Films that contain sulfur compared by maximum atomic spin moment and surface energy

This table holds 6 films that contain sulfur. Each row gives the maximum atomic spin moment and surface energy, calculated with PBEsol in VASP.

```
crystal         crystal structure   film  max. spin moment of an atom (μB)  surface energy (J/m²)
EuS(110)                rock salt  4.0 Å                               6.6                   0.94
MnHgSeS(11-20)               P3m1  8.3 Å                               4.3                   0.30
CrCdTeS(11-20)               P3m1  3.8 Å                               3.5                   0.23
La2FeS2O2(010)               C2/m  7.8 Å                               3.3                   0.89
CrCuS2(11-20)                 R3m  3.5 Å                               2.8                   0.56
CsTmS2(11-20)                R-3m  4.0 Å                               1.7                   0.42
```

EuS(110) has the highest surface energy in the table, at 0.94 J/m². CrCdTeS(11-20) has the lowest, at 0.23 J/m². We find no clear link between the maximum atomic spin moment and the surface energy in these crystals.